Here we compare 6 point defects in crystals that contain mercury by their maximum gap near the Fermi level, substitution energy, change in volume per atom and distance to the site's neighbours. All values come from calculations with PBE+D3(BJ) in VASP 6.6.1.

```
crystal    crystal structure                                                               defect  max. gap near the Fermi level (eV)  substitution energy (eV)  change in volume (%)  mean distance to neighbours (Å)
CdHgI4                 P-4m2                                           Te-doped, cell of 24 atoms                                 0.8                     1.902                  -1.1                            2.779
HgS                   P3_221                                           Cl-doped, cell of 24 atoms                                 0.7                     0.269                   0.3                            2.674
CdHgI2Br2              P-4m2                                           Se-doped, cell of 24 atoms                                 0.7                     1.889                  -1.8                            2.613
Hg3TeS2                   C2                                           Se-doped, cell of 24 atoms                                 0.6                     0.076                   0.7                            2.548
CdHgBr4                P-4m2  S-doped, +0.75% biaxial strain in the (001) plane, cell of 24 atoms                                 1.3                     1.893                  -2.0                            2.446
HgO                     Pnma                                            F-doped, cell of 32 atoms                                 0.6                    -0.774                  -1.3                            2.287
```

- If we average over the 3 crystals that contain cadmium, we obtain a maximum gap near the Fermi level of 0.9 eV. The remaining crystals give 0.6 eV.
- In most cases, a crystal with a larger maximum gap near the Fermi level also shows a higher substitution energy.
- The tendency does not hold for S-doped CdHgBr4 and Te-doped CdHgI4. Although S-doped CdHgBr4 has a larger maximum gap near the Fermi level (1.3 eV against 0.8 eV), its substitution energy is lower than that of Te-doped CdHgI4 (1.893 eV against 1.902 eV).

The defects are neutral, and their energies refer to atoms exchanged with the pure elements.